For 7 point defects in crystals that contain oxygen, this entry gives maximum shift of a host atom, gap between filled and empty levels, outward shift of the neighbours and maximum atomic spin moment as obtained from r2SCAN+D4 calculations in the unnamed code.

| crystal | crystal structure | defect | max. shift of a host atom (Å) | gap between filled and empty levels (eV) | mean outward shift of neighbours (Å) | max. spin moment of an atom (μB) |
|---|---|---|---|---|---|---|
| ThSiO4 | I4_1/amd | Th vacancy, cell of 35 atoms | 0.12 | 0.29 | 0.092 | 0.397 |
| K2O | antifluorite | K vacancy, cell of 47 atoms | 0.26 | 0.00 | 0.229 | 0.099 |
| MgZnSiO4 | Imma | Zn vacancy, cell of 27 atoms | 0.13 | 0.00 | 0.084 | 0.201 |
| AgCNO | Cmcm | C vacancy, cell of 31 atoms | 1.47 | 0.91 | -1.367 | 0.488 |
| Ba2SiO4 | Pnma | Ba vacancy (20-fold site), cell of 27 atoms | 0.23 | 0.04 | 0.108 | 0.498 |
| KZn2BBr2O3 | R32 | B vacancy, cell of 35 atoms | 0.11 | 0.28 | 0.021 | 0.785 |
| MgIn2O4 | spinel | Mg vacancy, cell of 27 atoms | 0.18 | 0.27 | 0.175 | 0.456 |

Across these crystals, maximum shifts of a host atom and maximum atomic spin moments vary without evident connection. Of the crystals listed, the C vacancy in AgCNO has the largest maximum shift of a host atom, 1.47 Å, and the B vacancy in KZn2BBr2O3 the smallest, 0.11 Å.